# Calculated density, volume per atom and band gap across crystals that contain thallium

The table below lists density, volume per atom and band gap for 13 crystals that contain thallium, all calculated with r2SCAN in VASP.

| crystal | density (g/cm³) | volume per atom (Å³) | band gap (eV) |
|---|---|---|---|
| AlTlCO (P6_3mc) | 8.031 | 13.41 | 0.00 |
| Ba2LaTlCu2O7 (Pmm2) | 7.327 | 14.94 | 0.00 |
| TlAuPd2 (P4/mmm) | 14.600 | 17.46 | 0.00 |
| Ba3Tl2O6 (I4/mmm) | 7.492 | 18.47 | 0.00 |
| TlCu4Se3 (P4/mmm) | 7.434 | 19.42 | 0.00 |
| Mg2GaTl (F-43m) | 5.960 | 22.48 | 0.00 |
| KTlO (C2/m) | 6.120 | 23.47 | 1.50 |
| AlTlAsP (P3m1) | 5.606 | 24.98 | 0.00 |
| AlTlCl4 (I4/mcm) | 3.990 | 25.89 | 4.14 |
| InTlSe2 (R3m) | 7.265 | 27.26 | 0.62 |
| TlBiSe2 (R-3m) | 7.862 | 30.17 | 0.46 |
| Tl4PbTe3 (I4/mcm) | 8.747 | 33.40 | 0.46 |
| Cs2Tl2Br3Cl3 (Fmm2) | 4.537 | 37.35 | 0.86 |

- There is a clear tendency in the table for a larger volume per atom to come with a larger band gap.
- The tendency does not hold for TlBiSe2 and KTlO. The volume per atom is 30.17 Å³ for TlBiSe2 and 23.47 Å³ for KTlO, while the band gap is 0.46 eV and 1.50 eV respectively, so the band gap of TlBiSe2 is smaller.
- Looking at the volume per atom, Cs2Tl2Br3Cl3 sits at the top with 37.35 Å³, while AlTlCO is at the bottom with 13.41 Å³.
- The 4 crystals that contain oxygen have a mean volume per atom of 17.57 Å³, and the others one of 26.49 Å³.